For 11 crystals that contain tungsten, the transverse speed of sound, bulk modulus and Young's modulus were calculated with MACE-MPA-0 using MACE 0.3.16, and the results are given below. Unlike the other columns, the mean atomic mass is determined by the composition alone and does not come from the calculations.

```
crystal	transverse speed of sound (km/s)	mean atomic mass (u)	bulk modulus (GPa)	Young's modulus (GPa)
HfWC2 (P4/mmm)	3.725	96.6	340	493.79
Hf5WN6 (P4/mmm)	2.858	96.7	302	305.24
CoPtW6 (P4/mmm)	1.849	169.6	262	176.60
W3Si4Ge2 (C2/m)	4.087	89.9	259	425.20
Hf3WO8 (Cmmm)	2.825	70.6	198	196.54
TiWSi2Ge2 (C2)	3.763	72.2	175	285.65
WMoO6 (Cmmm)	4.282	47.0	155	229.62
LaWO4 (Cmmm)	2.626	64.5	148	132.49
GaCuW2O8 (P2)	2.493	52.4	144	128.13
MnW3 (Pm-3n)	2.158	151.6	125	195.73
MgWH2O5 (P-1)	2.566	32.2	56	72.28
```

The highest transverse speed of sound in the table is found for WMoO6 (4.282 km/s), the lowest for CoPtW6 (1.849 km/s). Crystals with a higher transverse speed of sound tend to have a higher Young's modulus as well. One deviation is found for WMoO6 and HfWC2. The transverse speed of sound is 4.282 km/s for WMoO6 and 3.725 km/s for HfWC2, while the Young's modulus is 229.62 GPa and 493.79 GPa, so the Young's modulus of WMoO6 is lower despite its higher transverse speed of sound. Likewise, a higher transverse speed of sound is obtained for MgWH2O5 than for CoPtW6 (2.566 km/s against 1.849 km/s), while the Young's modulus of MgWH2O5, at 72.28 GPa, is lower than the 176.60 GPa computed for CoPtW6. The transverse speed of sound of HfWC2 is 3.725 km/s and that of TiWSi2Ge2 is 3.763 km/s, so the two are close in this respect. Their Young's modulus, however, is 493.79 GPa and 285.65 GPa respectively.